# Results for crystals of the Cu3Au type: Fermi velocity, degree of spin polarisation near the Fermi level and maximum atomic spin moment

This table holds calculated Fermi velocity, degree of spin polarisation near the Fermi level and maximum atomic spin moment for 11 crystals of the Cu3Au type, obtained with r2SCAN in VASP 6.6.1.

| crystal | mean Fermi velocity (×10⁵ m/s) | degree of spin polarisation (%) | max. spin moment of an atom (μB) |
|---|---|---|---|
| Ni3Pd | 2.879 | 77.79 | 0.83 |
| NiPd3 | 2.946 | 67.52 | 1.03 |
| HfCo3 | 2.598 | 93.78 | 1.16 |
| Ce3Sn | 1.712 | 48.28 | 1.29 |
| Co3Ni | 3.734 | 67.22 | 1.93 |
| Fe3Si | 4.740 | 1.15 | 2.60 |
| Fe3Ge | 5.311 | 6.69 | 2.71 |
| Fe3Sn | 5.543 | 16.21 | 2.77 |
| CrAl3 | 6.880 | 1.18 | 3.06 |
| MnAl3 | 6.966 | 4.53 | 3.41 |
| MnAg3 | 9.129 | 30.83 | 4.35 |

MnAg3 had the largest maximum atomic spin moment, 4.35 μB, and Ni3Pd the smallest, 0.83 μB. A higher Fermi velocity tended to go with a larger maximum atomic spin moment.

A counterexample was Ni3Pd compared with Ce3Sn. Its Fermi velocity of 2.879 ×10⁵ m/s exceeded the 1.712 ×10⁵ m/s of Ce3Sn, but its maximum atomic spin moment of 0.83 μB was smaller than the 1.29 μB of Ce3Sn. In the series Fe3Si 2.60 μB, Fe3Ge 2.71 μB, Fe3Sn 2.77 μB, where one element moved down its group, the maximum atomic spin moment rose at each step. The mean maximum atomic spin moment was 1.26 μB for the 3 crystals that contain nickel, against 2.67 μB for the rest.